**Calculated density of states near the Fermi level, distance to the site's neighbours and change in volume per atom of point defects in crystals that contain arsenic**

We calculated the density of states near the Fermi level, distance to the site's neighbours and change in volume per atom of 12 point defects in crystals that contain arsenic using PBE as implemented in VASP. The table below collects the values.

| crystal | crystal structure | defect | DOS within 0.4 eV of the Fermi level (states/eV per atom) | mean distance to neighbours (Å) | change in volume (%) |
|---|---|---|---|---|---|
| BaCr2As2 | I4/mmm | Sr-doped, cell of 25 atoms | 0.6 | 3.36 | -1.18 |
| NiAsSe | P2_13 | Ge-doped, cell of 24 atoms | 0.5 | 2.46 | -0.19 |
| BaRu2As2 | I4/mmm | Ge-doped, cell of 25 atoms | 0.4 | 2.45 | -0.18 |
| W2As3 | C2/m | 5.56% Si | 0.4 | 2.56 | -0.65 |
| TaNbAsP | Cm | 16.7% Zr, −0.75% biaxial strain in the (010) plane | 0.3 | 2.63 | 0.82 |
| Ta2AsP | Imm2 | 20% Si, −1% biaxial strain in the (001) plane | 0.3 | 2.57 | 0.22 |
| GaInSbAs | R3m | 25% Te | 0.2 | 2.91 | 4.92 |
| Li2Mg3As2S | P4/mmm | Ge-doped, cell of 32 atoms | 0.2 | 2.79 | 0.46 |
| LuYBiAs | R3m | 14.3% S | 0.2 | 2.96 | -2.41 |
| AlGaAsN | P3m1 | Ge-doped, cell of 36 atoms | 0.2 | 2.42 | -0.32 |
| AlGa3Bi2As2 | Pm | 8.33% Si | 0.2 | 2.59 | 0.27 |
| Ga2AsN | P3m1 | 8.33% Ge | 0.1 | 2.37 | -0.35 |

In this table, the density of states near the Fermi level and the change in volume per atom showed no clear relation to each other. Among these crystals, GaInSbAs with 25% Te had the largest change in volume per atom, at 4.92 %, and LuYBiAs with 14.3% S the smallest, at -2.41 %.